**Calculated band gaps for crystals of space group Cmcm**

Below are the band gaps of 8 crystals of space group Cmcm. They were calculated with VASP, using LDA. These calculations started from structures that had already been relaxed with PBE. The column for mean atomic mass was derived from the chemical formula, not calculated.

| crystal | band gap (eV) | mean atomic mass (u) |
|---|---|---|
| TaNb2N3 | 0.0 | 68.1 |
| Fe2NiB3 | 0.0 | 33.8 |
| ScGe | 0.0 | 58.8 |
| SrPbO3 | 0.7 | 68.6 |
| CsAu2Br3 | 1.2 | 127.8 |
| RbAu2Br3 | 1.2 | 119.9 |
| KAu2Br3 | 2.3 | 112.1 |
| MgTi2O5 | 2.7 | 25.0 |

The mean atomic mass showed no clear dependence on band gap across the table.